## Results for crystals of two elements: maximum zone-centre phonon frequency without LO shift, volume per atom and Fermi velocity

Using GPAW, PBEsol calculations were carried out for 11 crystals of two elements. The table holds their calculated maximum zone-centre phonon frequency without LO shift, volume per atom and Fermi velocity.

| crystal | max. phonon at Γ, no LO shift (cm⁻¹) | volume per atom (Å³) | mean Fermi velocity (×10⁵ m/s) |
|---|---|---|---|
| PtW (P4/mmm) | 167 | 15.101 | 4.661 |
| Ti3Au (Cu3Au type) | 268 | 16.260 | 1.878 |
| LaBi (rock salt) | 110 | 35.269 | 5.278 |
| AlAu2 (I4/mmm) | 201 | 16.294 | 11.613 |
| LaAu2 (P6/mmm) | 137 | 23.308 | 4.621 |
| ScS (rock salt) | 329 | 17.040 | 7.552 |
| VSi2 (I4/mmm) | 402 | 12.609 | 4.955 |
| HfSb (CsCl type) | 136 | 21.390 | 4.618 |
| CuAg3 (Cu3Au type) | 192 | 15.463 | 9.632 |
| MgW (Cmmm) | 292 | 16.631 | 5.075 |
| ZrN (rock salt) | 503 | 11.728 | 10.426 |

LaBi had the largest volume per atom, at 35.269 Å³, and ZrN the smallest, at 11.728 Å³. In general, the maximum zone-centre phonon frequency without LO shift was lower where the volume per atom was larger. Against this, ScS had a larger volume per atom than PtW (17.040 Å³ and 15.101 Å³), while its maximum zone-centre phonon frequency without LO shift was higher (329 cm⁻¹ and 167 cm⁻¹).